Minimum direct gap, formation energy and density of crystals of two elements

Recorded below are the minimum direct gap, formation energy and density of 13 crystals of two elements. Every value was calculated with r2SCAN using the unnamed code.

\begin{tabular}{lrrrr}
\hline
crystal & structure & minimum direct gap (eV) & formation energy (eV/atom) & density (g/cm³) \\
\hline
InN & rock salt & 1.267 & 0.068 & 8.482 \\
MnF2 & P4\_2/mnm & 3.043 & -2.908 & 3.956 \\
GeO2 & I-42d & 4.808 & -1.745 & 3.617 \\
Sc2O3 & R-3c & 4.854 & -3.835 & 3.923 \\
HfO2 & fluorite & 4.303 & -3.721 & 10.801 \\
AuO & P2\_1/c & 0.667 & -0.110 & 11.985 \\
SnC & wurtzite & 1.165 & 0.693 & 6.762 \\
WO3 & P2\_1/c & 2.082 & -2.314 & 7.136 \\
SiO2 & Pna2\_1 & 6.458 & -3.015 & 2.262 \\
RuSi & zinc blende & 0.436 & 0.264 & 5.820 \\
PbSe & rock salt & 0.665 & -0.682 & 8.061 \\
SiO2 & P3\_121 & 6.887 & -3.022 & 2.635 \\
SiO2 & P6\_422 & 6.489 & -3.011 & 2.437 \\
\hline
\end{tabular}

The largest minimum direct gap belongs to SiO2 (P3_121) (6.887 eV) and the smallest to RuSi (0.436 eV). Sorting the table by minimum direct gap shows the formation energy decreasing for the most part. An exception is SiO2 (P6_422): its minimum direct gap is larger than that of HfO2 (6.489 eV against 4.303 eV), yet its formation energy is higher (-3.011 eV/atom against -3.721 eV/atom). With nearly equal minimum direct gap, 4.808 eV for GeO2 and 4.854 eV for Sc2O3, the two crystals differ clearly in formation energy: -1.745 eV/atom against -3.835 eV/atom.